**Results for crystals of space group P6_3mc: volume per atom and band gap**

For each of 8 crystals of space group P6_3mc, the workflow calculated the volume per atom and band gap with PBE, using VASP. The results are collected in the following table.

```
crystal,volume per atom (Å³),band gap (eV)
Ga3Sb2As,27.9,0.21
CdHg2S3,26.7,0.00
Ge7Sn,25.4,0.00
Si5Ge,20.9,0.60
SiGeO4,19.2,4.04
Si7N,17.2,0.00
ZrAl2N3,12.3,0.00
Al5C3N,11.5,0.84
```

The volume per atom gives little indication of the band gap here, since the two do not follow each other in any clear way. A mean band gap of 1.55 eV is found for the 3 crystals that contain germanium, and one of 0.21 eV for the remaining crystals. As is usual for PBE, the volumes are slightly larger than measured ones, and the densities accordingly slightly too low.